The table lists the transverse speed of sound, formation energy and lattice parameter a of 13 crystals of the Cu3Au type, calculated with LDA in VASP 6.6.1.

| crystal | transverse speed of sound (km/s) | formation energy (eV/atom) | a (Å) |
|---|---|---|---|
| Mn3Fe | 4.206 | -0.052 | 3.42 |
| AlCo3 | 3.407 | -0.231 | 3.46 |
| Fe3Ag | 2.916 | 0.385 | 3.63 |
| Fe3Au | 2.611 | 0.182 | 3.66 |
| Al3Co | 3.949 | -0.245 | 3.73 |
| TiZn3 | 2.719 | -0.224 | 3.81 |
| Al3Rh | 3.122 | -0.500 | 3.82 |
| Ag3Au | 1.701 | -0.050 | 4.01 |
| Ti3Hg | 2.534 | -0.152 | 4.04 |
| Ag3Sn | 1.656 | -0.022 | 4.13 |
| LaGe3 | 2.575 | -0.510 | 4.35 |
| LaSn3 | 2.093 | -0.653 | 4.70 |
| La3Y | 1.778 | 0.007 | 5.03 |

The transverse speed of sound is highest for Mn3Fe (4.206 km/s) and lowest for Ag3Sn (1.656 km/s). Crystals with a larger lattice parameter a mostly have a lower transverse speed of sound. This does not hold for Al3Rh and Fe3Au. The lattice parameter a of Al3Rh, 3.82 Å, exceeds the 3.66 Å of Fe3Au, but the transverse speed of sound of Al3Rh is higher: 3.122 km/s against 2.611 km/s. LaGe3 and Ag3Au also depart from the tendency: the lattice parameter a of LaGe3, 4.35 Å, is larger than that of Ag3Au, 4.01 Å, but the transverse speed of sound of LaGe3, 2.575 km/s, is higher than that of Ag3Au, 1.701 km/s.